### Computed volume per atom, density, effective electron mass and band gap of crystals that contain silicon

Below are 7 crystals that contain silicon. For each, the volume per atom, density, effective electron mass and band gap were calculated with PBEsol, using VASP 6.6.1.

| crystal | structure | volume per atom (Å³) | density (g/cm³) | electron mass (mₑ) | band gap (eV) |
|---|---|---|---|---|---|
| Y2Si2O7 | C2/m | 12.960 | 4.0 | 0.5 | 4.824 |
| Tl6SiGeF14 | Cmmm | 16.636 | 7.2 | 0.5 | 3.438 |
| Ca2SiO4 | P2_1/c | 13.388 | 3.1 | 0.5 | 4.769 |
| Si6GeSnO16 | C2/m | 8.552 | 5.0 | 0.4 | 3.487 |
| Si3Ge5 | R3m | 21.603 | 4.3 | 0.3 | 0.427 |
| Zn2SiGeAs4 | Pc | 21.904 | 5.0 | 0.3 | 0.561 |
| SiGe2Sn3N8 | C2 | 12.690 | 6.0 | 0.2 | 0.767 |

Among these crystals, the band gap of Y2Si2O7 is largest, namely 4.824 eV. That of Si3Ge5 is smallest, namely 0.427 eV. Crystals with a larger effective electron mass tend to have a larger band gap as well. The rule is not strict. Si3Ge5 is an exception. Its effective electron mass is larger than that of SiGe2Sn3N8 (0.3 mₑ against 0.2 mₑ). Yet its band gap, 0.427 eV, is smaller than that of SiGe2Sn3N8, 0.767 eV. The 3 crystals that contain oxygen have a mean band gap of 4.360 eV. For the others, the mean is 1.298 eV. Band gaps from PBEsol are, as a rule, smaller than those measured.